## Calculated effective electron mass and band gap of crystals of three elements

Using VASP 6.6.1 with rev-vdW-DF2, I calculated the effective electron mass and band gap of 7 crystals of three elements, and these are the values. Before these calculations, the structures were relaxed with r2SCAN+D3(BJ). Only the mean atomic mass is not a calculated quantity here, since it follows from the formula.

```
crystal,structure,electron mass (mₑ),mean atomic mass (u),band gap (eV)
In2SeS,R3m,0.099,85.17,0.5
Ga4SeS3,Cm,0.174,56.76,1.3
Sn3Se5S,Cm,0.321,87.01,0.6
Sn3SeS5,R3,0.400,66.16,1.2
ZrHf3Se8,P-1,0.451,104.87,0.4
HfSnS4,P-3m1,0.548,70.91,1.1
Hf3SeS5,R3,0.570,86.08,0.9
```

Most crystals with a larger band gap have a lower mean atomic mass. An exception to this tendency: Sn3Se5S has a band gap of 0.6 eV, above the 0.5 eV of In2SeS, but its mean atomic mass (87.01 u) is higher than that of In2SeS (85.17 u). At the top of the range in band gap is Ga4SeS3 with 1.3 eV, at the bottom ZrHf3Se8 with 0.4 eV.